# Crystals that contain germanium: minimum direct gap, effective hole mass and effective electron mass

For 14 crystals that contain germanium, minimum direct gap, effective hole mass and effective electron mass were calculated with GLLB-SC using GPAW. The results are given below. The crystal structures were relaxed beforehand with rev-vdW-DF2. Mean atomic masses are obtained from the formulas, not from the calculations.

```
crystal,structure,minimum direct gap (eV),mean atomic mass (u),hole mass (mₑ),electron mass (mₑ)
Mg3GeO4,Cm,4.380,26.2,2.6,0.56
Ge2SeS,Pmc2_1,1.795,64.1,1.6,0.26
GeSnO2,Aem2,3.329,55.8,1.1,0.43
Ge2BrN,Pmn2_1,1.613,59.8,0.8,0.31
Ge2NF,Pmn2_1,1.462,44.6,0.8,0.27
TiGeO3,R-3,2.461,33.7,0.6,1.76
Ge2SeS,P2_1/m,1.802,64.1,0.5,0.28
Ge4Se3S,P2_1,1.621,69.9,0.5,0.27
Ge8Se7S,Cm,1.557,72.9,0.5,0.26
Ge2BiSb3Se8,Cm,0.494,96.5,0.3,0.37
GeSnSeS,P2_1/m,1.560,75.6,0.3,0.23
GeBi3SbSe7,P3m1,0.622,114.5,0.2,0.17
Ge3PbSe2S2,Imm2,0.713,80.9,0.1,0.34
GeBiSbTe4,R3m,0.718,130.5,0.1,0.14
```

The largest value of minimum direct gap is found for Mg3GeO4, the smallest for Ge2BiSb3Se8. The two values are 4.380 eV and 0.494 eV. In general, where the minimum direct gap is larger, the mean atomic mass is lower. Compare Ge4Se3S (minimum direct gap 1.621 eV, mean atomic mass 69.9 u) with Ge2NF (minimum direct gap 1.462 eV, mean atomic mass 44.6 u). Here the crystal with the larger minimum direct gap has the higher mean atomic mass. The comparison of GeBiSbTe4 with Ge2BiSb3Se8 gives a further deviation. Although the minimum direct gap of GeBiSbTe4 is larger (0.718 eV against 0.494 eV), the mean atomic mass of GeBiSbTe4 is higher (130.5 u against 96.5 u). Averaged over the 3 crystals that contain oxygen, the minimum direct gap is 3.390 eV. Averaged over the rest, it is 1.269 eV. These results do not establish that all listed crystals can be made, and some of them exist only on paper.